We used VASP 6.6.1 with PBE to calculate the Drude plasma energy and volume per atom of 8 crystals of space group I4mm, and the table summarizes what came out.

```
crystal,Drude plasma energy (eV),volume per atom (Å³)
TiNb2CN2,7.03,10.616
TaNbWC3,7.02,10.992
Nb2VCN2,6.15,10.405
ZrHf2C2N,5.41,12.426
Hf2TiC2N,5.20,11.576
LaAl3Ni,4.29,19.433
LaIrSi3,3.88,18.279
LaIrPb3,2.63,28.572
```

The volume per atom tends to run against the Drude plasma energy, being smaller for most crystals whose Drude plasma energy is higher. TiNb2CN2 and Nb2VCN2 go against this tendency: with a Drude plasma energy of 7.03 eV, TiNb2CN2 exceeds Nb2VCN2 (6.15 eV) in this respect, yet its volume per atom, 10.616 Å³, is larger than that of Nb2VCN2, 10.405 Å³. TiNb2CN2 stands out with the highest Drude plasma energy, 7.03 eV, whereas the lowest value, 2.63 eV, is found for LaIrPb3. The 3 crystals that contain lanthanum have a mean Drude plasma energy of 3.60 eV, compared with 6.16 eV for the others.